This table holds calculated values, not measured ones: the density of states near the Fermi level and work function of 17 films with (010) faces, obtained with PBEsol in SIESTA. Before these calculations, I relaxed the crystal structures with LDA.

| crystal | crystal structure | film | DOS within 0.2 eV of the Fermi level (states/eV per atom) | work function (eV) |
|---|---|---|---|---|
| NiMo2B2(010) | Immm | 9.0 Å | 0.468 | 5.07 |
| Li3AlCoNiO6(010) | – | 8 Å, Ni at the surface | 0.274 | 4.80 |
| PdPTe(010) | Cm | 5.4 Å | 0.603 | 4.66 |
| Fe3CoNiPd(010) | Amm2 | 3.6 Å | 1.084 | 4.52 |
| InSb(010) | Pmmn | 8.8 Å | 0.385 | 4.40 |
| TiMo(010) | Cmmm | 4.6 Å | 1.109 | 4.33 |
| ZrAs2(010) | Pnma | 3.6 Å | 0.390 | 4.31 |
| Ni2SiGe(010) | Pmc2_1 | 5.6 Å | 0.615 | 4.23 |
| ZrTiSi4(010) | Pmmn | 3.6 Å | 0.425 | 4.04 |
| NiAuSn8(010) | C222 | 17.1 Å | 0.429 | 4.00 |
| TiNbO4(010) | Cmmm | 6.7 Å | 0.626 | 3.99 |
| ScCoSi(010) | Pnma | 5.9 Å | 0.909 | 3.94 |
| HfTiGe2(010) | Amm2 | 7.5 Å | 0.720 | 3.68 |
| TaVF(010) | Cm | 6.1 Å | 0.793 | 3.35 |
| LiMg2Sn(010) | Cm | 8.3 Å | 0.208 | 3.34 |
| Ti2CoCu(010) | P2_1/m | 7.5 Å | 1.018 | 3.16 |
| CaHfPt2(010) | Amm2 | 8.5 Å | 0.618 | 3.14 |

I find the highest density of states near the Fermi level for TiMo(010), 1.109 states/eV per atom, and the lowest for LiMg2Sn(010), 0.208 states/eV per atom. The work function and the density of states near the Fermi level do not appear to be related in any clear way here. If I take the 4 crystals that contain cobalt, their densities of states near the Fermi level average 0.821 states/eV per atom. For the rest of the table the average is 0.568 states/eV per atom.